Listed here are 13 crystals that contain cobalt with their Debye temperature and density. The values were calculated with PET-OMat-S, using UPET. The mean atomic mass requires no calculation beyond the formula itself.

| crystal | structure | mean atomic mass (u) | elastic Debye temperature (K) | density (g/cm³) |
|---|---|---|---|---|
| FeCoB2 | Amm2 | 34 | 746 | 7.21 |
| FeCo3Ni4B4 | Amm2 | 43 | 596 | 8.12 |
| Mn2Co2N | Cmmm | 48 | 514 | 7.85 |
| ZrVCo4Si4 | C2/m | 49 | 512 | 6.25 |
| Co3RuSi3Ge | R3 | 54 | 513 | 7.59 |
| FeCo4 | C2/m | 58 | 447 | 8.77 |
| FeCo2Cu | P4/mmm | 59 | 440 | 8.72 |
| Co3Ru | C2/m | 69 | 460 | 9.92 |
| Fe9CoPdPt | Pm | 72 | 352 | 9.50 |
| CoNi6Pt | Fm-3m | 76 | 434 | 10.93 |
| Ti6Co2NiW3 | Cmmm | 85 | 333 | 9.54 |
| Co3NiPdPt | Pmm2 | 89 | 390 | 11.84 |
| CoAgSn2 | P-3m1 | 101 | 219 | 8.26 |

Of the crystals listed, FeCoB2 has the highest Debye temperature, at 746 K, and CoAgSn2 the lowest, at 219 K. The Debye temperature and the mean atomic mass broadly move in opposite directions: where the former is higher, the latter is usually lower. One exception is Co3RuSi3Ge: its Debye temperature of 513 K is higher than the 512 K of ZrVCo4Si4, but its mean atomic mass, 54 u, is higher than that of ZrVCo4Si4, 49 u.